### How crystals that contain fluorine compare in band gap and effective hole mass

The band gap and effective hole mass shown for these 6 crystals that contain fluorine are calculated values, obtained with PBEsol in CP2K. These calculations start from structures that had already been relaxed with r2SCAN. As a rule, PBEsol underestimates band gaps compared with measurement.

| crystal | structure | band gap (eV) | hole mass (mₑ) |
|---|---|---|---|
| TlAsF6 | R-3 | 4.72 | 2.9 |
| Cs2PO3F | Pnma | 4.43 | 5.8 |
| CsK3P2O6F2 | Pmn2_1 | 4.37 | 3.8 |
| Cs2InAgClF5 | I4mm | 1.79 | 1.4 |
| LaTeF | P6_3mc | 1.39 | 0.8 |
| BiTeF | P6_3mc | 1.13 | 0.5 |

A larger effective hole mass generally goes with a larger band gap here, although individual crystals may not follow it. The rule does not hold for every pair. Cs2PO3F has a larger effective hole mass than TlAsF6 (5.8 mₑ against 2.9 mₑ), yet a smaller band gap (4.43 eV against 4.72 eV). At the top stands TlAsF6, whose band gap of 4.72 eV is the largest in the table. At the other end lies BiTeF, at 1.13 eV.